## Mean nearest-neighbour distance, energy above the bulk and band gap for single layers

Unnamed-code calculations with LDA gave the mean nearest-neighbour distance, energy above the bulk and band gap of the 8 single layers tabulated below.

| crystal | mean nearest-neighbour distance (Å) | energy above the bulk (J/m²) | band gap (eV) |
|---|---|---|---|
| BN | 1.44 | 0.16 | 4.61 |
| GaInSeS | 2.47 | 0.17 | 1.95 |
| ZrSnSe2S2 | 2.59 | 0.22 | 0.00 |
| TaAsCl | 2.55 | 0.23 | 0.00 |
| ZnSnSe2 | 2.52 | 0.24 | 1.19 |
| Bi3Se4 | 2.87 | 0.25 | 0.00 |
| Sb4Te4SeS | 2.80 | 0.27 | 0.70 |
| Pt3Se4S2 | 2.42 | 0.37 | 1.46 |

Crystals with a larger mean nearest-neighbour distance mostly have a smaller band gap. The tendency fails for Sb4Te4SeS compared with TaAsCl: mean nearest-neighbour distance 2.80 Å against 2.55 Å, yet band gap 0.70 eV against 0.00 eV, so its band gap is larger despite its larger mean nearest-neighbour distance.